**Crystals of four elements: effective hole mass and band gap**

This table collects calculated values for 18 crystals of four elements. The properties shown are effective hole mass and band gap, and every value comes from r2SCAN calculations in VASP 6.6.1.

```
crystal      structure  hole mass (mₑ)  band gap (eV)
CsRb3Ga4S8          C2            1.77          3.627
AlAgHg2Te4       I-42m            0.13          0.498
Cs2Pb2I5Br      I4/mmm            0.16          1.733
Mg2Cd3HgTe6         C2            0.27          1.325
YSc3Al2O9         P3m1            2.92          3.267
BaCaTi2O6         P4mm            1.41          2.230
Al2Ga4As5P          P1            0.23          1.499
GaInCu2S4        I-42m            0.36          0.608
Al2B3P2N3           Cm            0.43          1.097
K2NbAgS4          Fddd            1.45          2.439
AlGaInN3        P6_3mc            0.53          1.320
NaAlSi2O6         C2/c            2.61          6.357
Al4SbAs2P          I-4            0.28          1.393
ZrSi2GeO8          P-1            1.62          3.232
MgGe2SnN4           Cm            0.86          1.230
YSc2AlN4          Cmme            0.39          0.784
MgAl2N2F2        F-43m            0.86          1.585
La2LuAlO6         C2/m            1.38          4.256
```

Of all the crystals in the table, NaAlSi2O6 has the largest band gap, at 6.357 eV, and AlAgHg2Te4 has the smallest band gap, at 0.498 eV. The band gap and the effective hole mass tend to go together here. In most cases, a crystal whose band gap is larger also has an effective hole mass that is larger, although there can be exceptions. One exception is given by Cs2Pb2I5Br and Al2B3P2N3, with values of band gap of 1.733 eV and 1.097 eV and values of effective hole mass of 0.16 mₑ and 0.43 mₑ. Here the crystal with the larger band gap, Cs2Pb2I5Br, has the smaller effective hole mass. It is instructive to compare YSc3Al2O9 with ZrSi2GeO8. Their band gap is almost the same (3.267 eV and 3.232 eV), yet the effective hole mass is 2.92 mₑ for YSc3Al2O9 and 1.62 mₑ for ZrSi2GeO8.